**Results for films that contain tantalum: surface energy, density of states near the Fermi level and work function**

Listed below are 7 films that contain tantalum together with their surface energy, density of states near the Fermi level and work function. These quantities were computed with r2SCAN, and the calculations were run in the unnamed plane-wave code.

| crystal | crystal structure | film | surface energy (J/m²) | DOS within 0.2 eV of the Fermi level (states/eV per atom) | work function (eV) |
|---|---|---|---|---|---|
| TaNbAl6(010) | C2/m | 7.7 Å | 2.2 | 0.521 | 4.4 |
| Ta3WMo2(110) | P4/mmm | 4.5 Å | 3.0 | 1.139 | 4.6 |
| Ta8W(100) | I4/mmm | 4.9 Å | 2.7 | 0.648 | 3.7 |
| Zr2TaSiC4(11-20) | P3m1 | 5.1 Å | 1.7 | 0.286 | 3.5 |
| TaAl5Rh4(110) | P4/mmm | 8.3 Å | 2.1 | 0.458 | 4.7 |
| TaV2MoC4(010) | C2/m | 6.0 Å | 3.0 | 0.608 | 4.3 |
| TaW6(010) | Fmmm | 9.0 Å | 3.4 | 0.699 | 4.9 |

The highest surface energy in the table belongs to TaW6(010), with 3.4 J/m². The lowest surface energy is that of Zr2TaSiC4(11-20), with 1.7 J/m². Crystals with a higher density of states near the Fermi level generally have a higher surface energy as well, although the relation is not strict. Ta3WMo2(110) and TaW6(010) do not follow the tendency. The density of states near the Fermi level is 1.139 states/eV per atom for Ta3WMo2(110) and 0.699 states/eV per atom for TaW6(010), so higher for Ta3WMo2(110), while the surface energy of Ta3WMo2(110) (3.0 J/m²) is lower than that of TaW6(010) (3.4 J/m²). Taken as a group, the 3 crystals that contain tungsten reach a mean surface energy of 3.0 J/m². The mean for the rest of the table is 2.2 J/m².